### Calculated mean nearest-neighbour distance, work function and surface energy across films that contain nitrogen

We run Quantum ESPRESSO 7.5 with PBE on 8 films that contain nitrogen and report their calculated mean nearest-neighbour distance, work function and surface energy in the table.

| crystal | crystal structure | film | mean nearest-neighbour distance (Å) | work function (eV) | surface energy (J/m²) |
|---|---|---|---|---|---|
| ZrTi2N3(110) | I4/mmm | 6.6 Å | 2.08 | 2.618 | 1.19 |
| Hf5CN4(110) | I4/m | 20.4 Å | 2.22 | 2.649 | 2.04 |
| Ti2BrN(11-20) | P-6m2 | 4.6 Å | 2.18 | 3.412 | 0.55 |
| TiNbN2(11-20) | P3m1 | 8.0 Å | 1.95 | 3.520 | 1.27 |
| Zr2HfN3(100) | P2_1/m | 16.8 Å | 2.21 | 3.755 | 2.48 |
| ZrHf2CN2(10-10) | P-3m1 | 8.4 Å | 2.14 | 3.815 | 2.66 |
| TaNbCN(010) | Cm | 9.0 Å | 2.15 | 4.162 | 2.70 |
| Ta2WCN2(010) | Amm2 | 9.2 Å | 2.04 | 4.441 | 3.22 |

A larger work function tends to go with a higher surface energy in this set. One exception involves Ti2BrN(11-20) and ZrTi2N3(110). The work function of Ti2BrN(11-20) is larger (3.412 eV against 2.618 eV), but its surface energy is lower (0.55 J/m² against 1.19 J/m²).